Calculated here with N12-SX in VASP 6.6.1: density of states near the Fermi level and Fermi velocity of 11 crystals of two elements, one row per crystal. Structures were relaxed beforehand with r2SCAN. For reference, the mean atomic mass is read off the formula rather than calculated.

```
crystal,structure,mean atomic mass (u),DOS within 0.2 eV of the Fermi level (states/eV per atom),mean Fermi velocity (×10⁵ m/s)
MnSi,CsCl type,41.5,0.675,5.9
VMo,Cmmm,73.4,0.670,6.8
NbSi,Cmcm,60.5,0.401,6.8
VGa,P4/mmm,60.3,0.357,6.7
VAl,Cmmm,39.0,0.345,5.4
Al2Cu,I4/mmm,39.2,0.297,12.9
GaCo,CsCl type,64.3,0.260,4.2
TiSi,Cmcm,38.0,0.230,4.4
BaSi2,CdI2 type,64.5,0.221,6.9
ZrSi,Cmcm,59.7,0.197,6.3
HfSi,Cmcm,103.3,0.188,6.5
```

Looking down the density of states near the Fermi level column, the values run from 0.188 states/eV per atom for HfSi to 0.675 states/eV per atom for MnSi. No clear relation between density of states near the Fermi level and mean atomic mass shows up in this table.